For this report I calculated the shear modulus, elastic constant C12, transverse speed of sound and minimum direct gap of 12 crystals that contain oxygen with PBEsol, using VASP, and the results are collected in the table.

```
crystal              shear modulus (GPa)  C12 (GPa)  transverse speed of sound (km/s)  minimum direct gap (eV)
Mg3ZnO4 (Pm-3m)                    111.5     107.37                              5.01                      3.4
Ba2LiBrO6 (Fm-3m)                   48.1      72.30                              2.85                      0.6
YInCd2O5 (P6_3/mmc)                 33.7     116.18                              2.33                      1.0
LaScAl2O6 (Fm-3m)                  140.6     125.33                              5.07                      1.8
NbCuO3 (R-3c)                       43.2     209.00                              2.63                      0.4
Cd2GeO4 (I-42d)                     18.5      76.06                              1.76                      1.0
ZrHfN2O (I4mm)                      41.1     139.13                              2.61                      2.0
KSbO3 (R-3)                         34.2      81.48                              2.76                      3.0
Ta2ZnO6 (P4_2/mnm)                  84.7     168.82                              3.17                      2.8
ZrGeO4 (I4_1/a)                     92.1     174.54                              3.90                      4.0
YInO3 (R3c)                         57.0     146.09                              3.03                      2.7
K2TaSbO6 (Fm-3m)                   124.1      72.60                              4.45                      2.6
```

I could not find any clear relation between the elastic constant C12 and the minimum direct gap in this table. The elastic constant C12 ranges from 72.30 GPa for Ba2LiBrO6 to 209.00 GPa for NbCuO3.